## On the outward shift of the neighbours and maximum shift of a host atom of point defects in crystals that contain germanium

The following table gives calculated values of the outward shift of the neighbours and maximum shift of a host atom for 13 point defects in crystals that contain germanium. All calculations were carried out with Tersoff in LAMMPS 22 Jul 2025.

| crystal | crystal structure | defect | mean outward shift of neighbours (Å) | max. shift of a host atom (Å) |
|---|---|---|---|---|
| SiGe13 | R3m | Ge vacancy (site 2 of 13), cell of 41 atoms | 0.12 | 0.13 |
| SiGe7 | Pmn2_1 | Ge vacancy (site 2 of 7), cell of 31 atoms | 0.13 | 0.16 |
| Si3Ge5 | P3m1 | Si vacancy (site 3 of 3), cell of 31 atoms | 0.13 | 0.15 |
| SiGe11 | Cm | Ge vacancy (site 3 of 11), cell of 23 atoms | 0.13 | 0.17 |
| SiGe2 | F222 | Si-on-Ge antisite (next to 2 Ge and 2 Si), −1% biaxial strain in the (110) plane, cell of 30 atoms | -0.03 | 0.03 |
| Ge | I4_1/amd | Ge vacancy, +0.5% biaxial strain in the (001) plane, cell of 31 atoms | 0.14 | 0.14 |
| Si2Ge | P3m1 | Si vacancy (site 1 of 8), cell of 47 atoms | 0.14 | 0.26 |
| Si4Ge | Imm2 | Si vacancy (site 2 of 5), cell of 29 atoms | 0.21 | 0.21 |
| Si7Ge3 | Cm | Ge-on-Si antisite (site 4 of 7), cell of 30 atoms | 0.03 | 0.03 |
| SiGe | wurtzite | Ge-on-Si antisite, cell of 36 atoms | 0.03 | 0.03 |
| Si5Ge | P3m1 | Si vacancy (site 9 of 10), cell of 47 atoms | 0.18 | 0.83 |
| Si11Ge | P3m1 | Si vacancy (site 1 of 11), cell of 47 atoms | 0.62 | 0.73 |
| Si3Ge | P3m1 | Si vacancy (next to 3 Ge and 1 Si), −1.5% biaxial strain in the (0001) plane, cell of 35 atoms | 0.12 | 0.24 |

Where the maximum shift of a host atom was larger, the outward shift of the neighbours was mostly larger too. An exception was found in the Si vacancy in Si3Ge and the Ge vacancy in Ge. Although the maximum shift of a host atom was larger for the Si vacancy in Si3Ge (0.24 Å) than for the Ge vacancy in Ge (0.14 Å), the outward shift of the neighbours of the Si vacancy in Si3Ge was smaller: 0.12 Å against 0.14 Å. The largest outward shift of the neighbours in the table was that of the Si vacancy in Si11Ge, 0.62 Å, and the smallest was that of the Si-on-Ge antisite in SiGe2, -0.03 Å.